### Density of states near the Fermi level and work function of films with (110) faces

Using CP2K with PBEsol, we computed the density of states near the Fermi level and work function of 10 films with (110) faces, and the table reports the results. The geometries were taken from a preceding relaxation with PBE.

```json
[
  {"crystal": "AlRu(110)", "crystal structure": "–", "film": "11 Å, Al at the surface", "DOS within 0.2 eV of the Fermi level (states/eV per atom)": 0.98, "work function (eV)": 4.9},
  {"crystal": "Al3Ru5Ge2(110)", "crystal structure": "–", "film": "11 Å, Ge at the surface", "DOS within 0.2 eV of the Fermi level (states/eV per atom)": 0.82, "work function (eV)": 4.8},
  {"crystal": "TaNbTc2(110)", "crystal structure": "Heusler", "film": "9.0 Å", "DOS within 0.2 eV of the Fermi level (states/eV per atom)": 0.81, "work function (eV)": 4.9},
  {"crystal": "Nb2W3(110)", "crystal structure": "–", "film": "11 Å, Nb at the surface", "DOS within 0.2 eV of the Fermi level (states/eV per atom)": 0.67, "work function (eV)": 4.7},
  {"crystal": "Mn2ZnNi(110)", "crystal structure": "P4/mmm", "film": "4.1 Å", "DOS within 0.2 eV of the Fermi level (states/eV per atom)": 0.63, "work function (eV)": 4.1},
  {"crystal": "HfTiSi4(110)", "crystal structure": "F222", "film": "8.5 Å", "DOS within 0.2 eV of the Fermi level (states/eV per atom)": 0.61, "work function (eV)": 4.2},
  {"crystal": "TaB(110)", "crystal structure": "–", "film": "11 Å, Ta at the surface", "DOS within 0.2 eV of the Fermi level (states/eV per atom)": 0.54, "work function (eV)": 4.5},
  {"crystal": "ZrTiSi2Ge2(110)", "crystal structure": "F222", "film": "6.6 Å", "DOS within 0.2 eV of the Fermi level (states/eV per atom)": 0.50, "work function (eV)": 4.8},
  {"crystal": "AlPt(110)", "crystal structure": "P4/mmm", "film": "13.7 Å", "DOS within 0.2 eV of the Fermi level (states/eV per atom)": 0.33, "work function (eV)": 5.0},
  {"crystal": "Au(110)", "crystal structure": "fcc", "film": "13.2 Å", "DOS within 0.2 eV of the Fermi level (states/eV per atom)": 0.33, "work function (eV)": 5.2}
]
```

The density of states near the Fermi level does not follow the work function in any evident way here. The largest work function in the table belongs to Au(110) (5.2 eV), and the smallest to Mn2ZnNi(110) (4.1 eV).